**Calculated maximum gap near the Fermi level and substitution energy of point defects in crystals that contain aluminium**

Here you find 18 point defects in crystals that contain aluminium with their maximum gap near the Fermi level and substitution energy, each calculated with PBEsol in ABINIT.

```
crystal      crystal structure                                                                 defect  max. gap near the Fermi level (eV)  substitution energy (eV)
Sc3AlN4                   Cmmm                                              O-doped, cell of 32 atoms                               0.298                      -2.9
AlGa2In3N6                P3m1                                             Zn-doped, cell of 36 atoms                               0.389                       0.8
Al2AsP                      Cm  Ga-doped, −3.6% biaxial strain in the (11-20) plane, cell of 36 atoms                               0.668                       0.3
ScAlN2                    C2/m      Si-doped, +1% biaxial strain in the (001) plane, cell of 32 atoms                               0.733                       1.8
AlInCdO4                   R3m                                             Ge-doped, cell of 28 atoms                               0.836                       3.8
Al2Ga3As2P3                R3m                                             Zn-doped, cell of 30 atoms                               0.878                       0.8
AlGa2InP4                P-42m                                             Ge-doped, cell of 32 atoms                               0.896                       1.6
Al4Ga2AsP5                  Cm                                             Pb-doped, cell of 36 atoms                               0.927                       2.5
AlGa3P4                  P-42m    Ge-doped, +2.4% biaxial strain in the (001) plane, cell of 32 atoms                               0.960                       1.7
AlGa3In2N6                  Cm                                             Sn-doped, cell of 36 atoms                               1.022                       1.0
AlGa5PN5                    R3                                             Si-doped, cell of 24 atoms                               1.363                       0.3
AlP                zinc blende                                             Ga-doped, cell of 32 atoms                               1.451                       0.4
AlBiO3                     R3c                                             Hg-doped, cell of 40 atoms                               2.141                       9.3
GaAlN2                      Cm                                              C-doped, cell of 24 atoms                               2.348                       4.1
AlGa3O6                     R3                                             In-doped, cell of 40 atoms                               2.921                       4.4
ScAl2GaN4                 P3m1                                             Mg-doped, cell of 32 atoms                               2.984                       3.0
AlGaO3                      R3                                             Cl-doped, cell of 40 atoms                               3.318                       5.5
Al3GaO6                     R3                                              W-doped, cell of 40 atoms                               3.549                       6.7
```

Of all entries, Hg-doped AlBiO3 shows the highest substitution energy (9.3 eV) and O-doped Sc3AlN4 the lowest (-2.9 eV). Sort the table by maximum gap near the Fermi level, and the substitution energy mostly increases along with it. The tendency breaks for Si-doped AlGa5PN5 and Si-doped ScAlN2. With 1.363 eV against 0.733 eV, the maximum gap near the Fermi level of Si-doped AlGa5PN5 is larger, yet its substitution energy (0.3 eV) is lower than that of Si-doped ScAlN2 (1.8 eV). Ga-doped AlP and Ge-doped AlInCdO4 also break the trend: Ga-doped AlP has the larger maximum gap near the Fermi level (1.451 eV against 0.836 eV), yet its substitution energy is lower (0.4 eV against 3.8 eV). The 5 crystals that contain oxygen have a mean substitution energy of 5.9 eV. The others average 1.2 eV.

The defect energies assume neutral defects and atoms exchanged with the pure elements.